### Maximum gap near the Fermi level and maximum atomic spin moment of point defects in crystals that contain sulfur

Here you will find calculated values of the maximum gap near the Fermi level and maximum atomic spin moment for 6 point defects in crystals that contain sulfur. The calculations were done with PBE in VASP 6.6.1.

| crystal | crystal structure | defect | max. gap near the Fermi level (eV) | max. spin moment of an atom (μB) |
|---|---|---|---|---|
| NaLi2PS4 | I-4 | As-doped, cell of 32 atoms | 0.95 | 0.340 |
| Na5AuSO2 | P4/mmm | Pb-doped, cell of 36 atoms | 1.09 | 0.180 |
| GaS | – | S-on-Ga antisite, sheet, cell of 36 atoms | 1.39 | 0.311 |
| Mg2SeS | P3m1 | Sb-doped, cell of 36 atoms | 1.50 | 0.258 |
| SiGeS4 | I-4 | Ga-doped, cell of 30 atoms | 2.27 | 0.094 |
| Sc2CdS4 | I-4 | Zn-doped, cell of 35 atoms | 2.36 | 0.092 |

As a general tendency, the maximum gap near the Fermi level is smaller where the maximum atomic spin moment is larger. Compare the S-on-Ga antisite in GaS with Pb-doped Na5AuSO2. Although the S-on-Ga antisite in GaS has the larger maximum atomic spin moment (0.311 μB, against 0.180 μB for Pb-doped Na5AuSO2), its maximum gap near the Fermi level of 1.39 eV is larger than the 1.09 eV of Pb-doped Na5AuSO2. The largest maximum atomic spin moment in the table belongs to As-doped NaLi2PS4, at 0.340 μB. The smallest belongs to Zn-doped Sc2CdS4, at 0.092 μB.